**Transverse speed of sound and estimated Vickers hardness of crystals that contain arsenic**

Using MACE with MACE-MPA-0, the transverse speed of sound and estimated Vickers hardness were calculated for 14 crystals that contain arsenic, and the results are collected in the table below. Unlike the other columns, the mean atomic mass was not calculated in the runs but simply worked out from the formula. These results do not show whether each crystal can be produced in practice, and some of the structures exist only on paper.

```
crystal	structure	transverse speed of sound (km/s)	estimated Vickers hardness (GPa)	mean atomic mass (u)
Al3SbAsP	Pmm2	3.120	5	51.4
AlGaBAs3	C222_1	2.843	6	55.4
Ga3As2P	Imm2	2.885	6	65.0
Ga2In4AsP5	Cm	2.601	5	69.0
AlGaInAs3	Imm2	2.372	4	72.7
Al2In2SbAs2P	P1	2.422	4	73.3
AlIn3As3N	P3m1	2.224	4	76.3
AlGa4Sb2As3	Cm	2.395	4	77.4
In3AsP2	Imm2	2.326	4	80.2
In2AsP	Ima2	2.212	4	83.9
GaIn2As3	P3m1	2.061	3	87.4
GaIn5As5P	Cm	2.168	4	87.5
In3As2P	Pmm2	2.138	4	87.5
In6As5P	P3m1	2.043	3	91.2
```

- Crystals with a higher mean atomic mass mostly have a lower transverse speed of sound, although this is a tendency and not a strict rule.
- An exception is GaIn5As5P: its mean atomic mass is higher than that of GaIn2As3 (87.5 u against 87.4 u), yet its transverse speed of sound is higher (2.168 km/s against 2.061 km/s).
- A mean transverse speed of sound of 2.257 km/s is found for the 10 crystals that contain indium, while the other crystals have a mean of 2.811 km/s.
- Of the crystals in the table, Al3SbAsP has the highest transverse speed of sound, at 3.120 km/s, and In6As5P has the lowest transverse speed of sound, at 2.043 km/s.